Calculated minimum direct gap, ionisation energy and electron affinity of films with (010) faces

The table lists the minimum direct gap, ionisation energy and electron affinity of 11 films with (010) faces, calculated with LDA in SIESTA 5.4.2. The structures had been relaxed beforehand with PBE.

| crystal | crystal structure | film | minimum direct gap (eV) | ionisation energy (eV) | electron affinity (eV) |
|---|---|---|---|---|---|
| Ba2Sn(010) | Pnma | 11.4 Å | 0.389 | 1.555 | 1.17 |
| Y2Sc3AlN6(010) | C2/m | 9.7 Å | 0.958 | 2.723 | 2.02 |
| Ca4AsPI2(010) | C2/m | 4.4 Å | 1.852 | 3.890 | 2.09 |
| ZrTiPb2O6(010) | Amm2 | 8.0 Å | 2.581 | 5.292 | 2.83 |
| MgSiN2(010) | Pna2_1 | 6.5 Å | 3.031 | 5.522 | 2.84 |
| Li2AlGaO4(010) | C2/m | 4.3 Å | 1.872 | 5.643 | 3.77 |
| Mg4Te3Se(010) | Cm | 11.3 Å | 2.444 | 6.025 | 3.58 |
| ZrHfO4(010) | P2_1/m | 7.2 Å | 3.531 | 6.188 | 2.71 |
| Zn4SeS3(010) | Cm | 5.9 Å | 2.470 | 6.216 | 3.75 |
| TaNbO5(010) | P2_1/m | 7.7 Å | 2.803 | 6.625 | 4.38 |
| YTaO4(010) | P2/c | 5.5 Å | 4.559 | 7.836 | 3.28 |

YTaO4(010) had the largest minimum direct gap, 4.559 eV, and Ba2Sn(010) the smallest, 0.389 eV. As a tendency, crystals with a higher ionisation energy also showed a larger minimum direct gap. A counterexample was Zn4SeS3(010) compared with MgSiN2(010). Its ionisation energy of 6.216 eV exceeded the 5.522 eV of MgSiN2(010), but its minimum direct gap of 2.470 eV was smaller than the 3.031 eV of MgSiN2(010). Another pair that did not follow the tendency was Li2AlGaO4(010) and ZrTiPb2O6(010). Li2AlGaO4(010) had the higher ionisation energy (5.643 eV versus 5.292 eV), but its minimum direct gap was smaller, at 1.872 eV against 2.581 eV. Averaged over the 5 crystals that contain oxygen, the minimum direct gap was 3.069 eV, compared with 1.857 eV for the others.